Effective electron mass and band gap across a set of crystals that contain zinc

In the following table, 15 crystals that contain zinc are compared by their effective electron mass and band gap. These values come from calculations with LDA (VWN) in FLEUR MaX-R8.1. For the relaxation of the crystal structures, PBEsol was used, a different method from the one behind these values.

<table>
<tr><th>crystal</th><th>electron mass (mₑ)</th><th>band gap (eV)</th></tr>
<tr><td>Ca2ZnN2 (I4/mmm)</td><td>1.251</td><td>0.66</td></tr>
<tr><td>ZnGa4CdO8 (F-43m)</td><td>0.217</td><td>1.99</td></tr>
<tr><td>Ca2ZnMoO6 (I4/m)</td><td>2.026</td><td>2.17</td></tr>
<tr><td>ZnSiO3 (R32)</td><td>0.325</td><td>3.25</td></tr>
<tr><td>Zn5HgS6 (P3m1)</td><td>0.136</td><td>0.83</td></tr>
<tr><td>Mg3ZnO4 (Pm-3m)</td><td>0.279</td><td>2.26</td></tr>
<tr><td>ZnSe (zinc blende)</td><td>0.083</td><td>1.11</td></tr>
<tr><td>Zn5PbS6 (P3m1)</td><td>0.796</td><td>0.49</td></tr>
<tr><td>MgZnSe2 (P3m1)</td><td>0.120</td><td>1.45</td></tr>
<tr><td>ZnO (zinc blende)</td><td>0.122</td><td>0.64</td></tr>
<tr><td>ZnBeS2 (P-4m2)</td><td>0.403</td><td>2.89</td></tr>
<tr><td>ZnBeS2 (P3m1)</td><td>0.460</td><td>2.89</td></tr>
<tr><td>CaZn2P2 (P-3m1)</td><td>0.321</td><td>0.68</td></tr>
<tr><td>Mg3ZnS2O2 (Cmmm)</td><td>0.356</td><td>2.12</td></tr>
<tr><td>ZnF2 (rutile)</td><td>0.423</td><td>3.38</td></tr>
</table>

Knowing the band gap of a crystal here does not say much about its effective electron mass. Taking only the 3 crystals that contain calcium, the mean effective electron mass comes out as 1.199 mₑ, compared with 0.310 mₑ for the remaining ones. Ca2ZnMoO6 has the largest effective electron mass in the table (2.026 mₑ), while the smallest effective electron mass belongs to ZnSe (0.083 mₑ).